Table of maximum shift of a host atom, maximum gap near the Fermi level and outward shift of the neighbours for oxygen vacancies

This table lists the maximum shift of a host atom, maximum gap near the Fermi level and outward shift of the neighbours of 10 oxygen vacancies, which I calculated with PBEsol in the unnamed code.

| crystal | crystal structure | defect | max. shift of a host atom (Å) | max. gap near the Fermi level (eV) | mean outward shift of neighbours (Å) |
|---|---|---|---|---|---|
| LiAl5O8 | Pmna | O vacancy (site 2 of 3), cell of 27 atoms | 0.16 | 2.6 | -0.03 |
| Al2O3 | C2/m | O vacancy (site 2 of 3), cell of 29 atoms | 0.20 | 3.5 | -0.03 |
| CsNbWO6 | Imma | O vacancy (next to 2 Nb), cell of 35 atoms | 0.23 | 2.4 | 0.15 |
| CuPbAsO4 | P-1 | O vacancy (site 1 of 4), cell of 27 atoms | 0.23 | 1.8 | -0.23 |
| Na3InP2O8 | C2/m | O vacancy (site 1 of 3), cell of 41 atoms | 0.25 | 3.0 | -0.19 |
| Mg2AlInP2O10 | P2_1 | O vacancy (site 5 of 10), cell of 31 atoms | 0.26 | 3.4 | -0.23 |
| Rb3As5O9 | P31m | O vacancy (2-fold site), cell of 33 atoms | 0.31 | 1.5 | -0.31 |
| SnO2 | P3_221 | O vacancy, cell of 26 atoms | 0.37 | 2.0 | -0.25 |
| TiZnO3 | R-3 | O vacancy, cell of 39 atoms | 0.63 | 1.4 | -0.12 |
| ZnWO4 | P2/c | O vacancy (3-fold site), cell of 23 atoms | 0.73 | 1.4 | -0.21 |

- On the whole, a larger maximum shift of a host atom goes with a smaller maximum gap near the Fermi level in this table.
- Against this tendency, the maximum gap near the Fermi level of the O vacancy in Mg2AlInP2O10 (3.4 eV) is larger than that of the O vacancy in CsNbWO6 (2.4 eV), although the O vacancy in Mg2AlInP2O10 has a larger maximum shift of a host atom (0.26 Å against 0.23 Å).
- The mean maximum gap near the Fermi level comes to 3.2 eV over the 3 crystals that contain aluminium, and to 1.9 eV over all others.